Densities of crystals of space group R-3m: calculated values

We calculated the densities of 19 crystals of space group R-3m using PBE as implemented in the unnamed plane-wave code. The table below collects the values. The mean atomic mass in the table was not a result of the calculations. It followed directly from the chemical formula.

| crystal | mean atomic mass (u) | density (g/cm³) |
|---|---|---|
| SiB5 | 14 | 2.30 |
| CoSn | 89 | 8.93 |
| Sc2S | 41 | 3.27 |
| ScGaTe3 | 99 | 4.82 |
| AgPd2 | 107 | 11.09 |
| Be2H3 | 4 | 1.25 |
| Bi2Te3 | 160 | 7.26 |
| YSi6 | 37 | 3.58 |
| Al2H | 18 | 1.33 |
| YAl2N3 | 31 | 2.93 |
| GeSnTe2 | 112 | 6.18 |
| SrWN2 | 75 | 8.13 |
| P3O2 | 25 | 3.64 |
| Al3Ru4 | 69 | 8.38 |
| Tl2Br | 163 | 7.89 |
| Cd5Se | 107 | 6.93 |
| Al3As2 | 46 | 3.97 |
| HfB | 95 | 11.58 |
| Cu2H | 43 | 8.00 |

Where the mean atomic mass was higher, the density was usually higher too. The tendency did not hold for GeSnTe2 and Al3Ru4. Although GeSnTe2 had the higher mean atomic mass, 112 u against 69 u, its density was lower (6.18 g/cm³ against 8.38 g/cm³). At first sight GeSnTe2 might have been expected to be the denser material, since its atoms were heavier. Each of them, however, occupied 29.97 Å³ against 13.73 Å³ in Al3Ru4. With density equal to mean atomic mass over volume per atom, that tipped the balance toward Al3Ru4. The density ranged from 1.25 g/cm³ for Be2H3 to 11.58 g/cm³ for HfB.